**Tabulated maximum atomic spin moment and density of states near the Fermi level for films that contain iron**

In the table that follows, 10 films that contain iron are listed together with their maximum atomic spin moment and density of states near the Fermi level, as calculated with PBEsol in FLEUR MaX-R8.1. The crystal structures had been relaxed beforehand with PBE.

```
crystal         crystal structure                     film  max. spin moment of an atom (μB)  DOS within 0.2 eV of the Fermi level (states/eV per atom)
Fe2CoAg(110)                 Pmmm                    8.6 Å                              2.79                                                        1.1
FeMo(110)                       –   9 Å, Fe at the surface                              2.61                                                        1.0
FeCoPd(0001)                    –  12 Å, Pd at the surface                              2.73                                                        0.8
Fe2Ru5(110)                     –   9 Å, Fe at the surface                              2.90                                                        1.4
Fe4Co(0001)                  R-3m                   12.3 Å                              2.82                                                        0.9
In2Fe3Rh5(110)                  –  11 Å, In at the surface                              3.23                                                        0.7
FeSi(10-10)             NiAs type                    7.2 Å                              0.00                                                        1.0
MnFeNi2(100)                I-4m2                    7.1 Å                              3.78                                                        1.0
Al2Fe3Ru3(110)                  –   8 Å, Ru at the surface                              2.35                                                        1.1
FeNi(101)                  P4/mmm                    8.2 Å                              2.83                                                        0.9
```

Of all entries, the maximum atomic spin moment of MnFeNi2(100) is the largest, with 3.78 μB. The maximum atomic spin moment of FeSi(10-10) is the smallest, with 0.00 μB. Within this set of crystals, the density of states near the Fermi level shows no evident dependence on the maximum atomic spin moment.